Calculated density and mean nearest-neighbour distance for crystals of space group Immm

For 9 crystals of space group Immm, density and mean nearest-neighbour distance were calculated with PET-OMAD-S in UPET and are given in the table. Unlike the other columns, the mean atomic mass followed directly from the formula.

```
crystal	density (g/cm³)	mean nearest-neighbour distance (Å)	mean atomic mass (u)
Mg6SiGe2	2.8	2.74	35.5
La3SeS2	6.1	2.90	93.3
Ge3TeSe2	6.1	2.79	83.9
Si3PbO8	6.2	1.82	35.0
La3Ti2N3O4	6.5	2.13	51.5
LuAl6Cu6	6.6	2.56	55.2
Zr2NbC3	7.1	2.27	51.9
Zr4HfO10	7.2	2.18	46.9
Zr4HfN5	8.7	2.26	61.3
```

A tendency showed between mean atomic mass and mean nearest-neighbour distance: the two mostly rose together. The comparison of Zr4HfN5 with Mg6SiGe2 ran the other way. With 61.3 u against 35.5 u, Zr4HfN5 had the higher mean atomic mass, yet its mean nearest-neighbour distance of 2.26 Å was smaller than the 2.74 Å of Mg6SiGe2.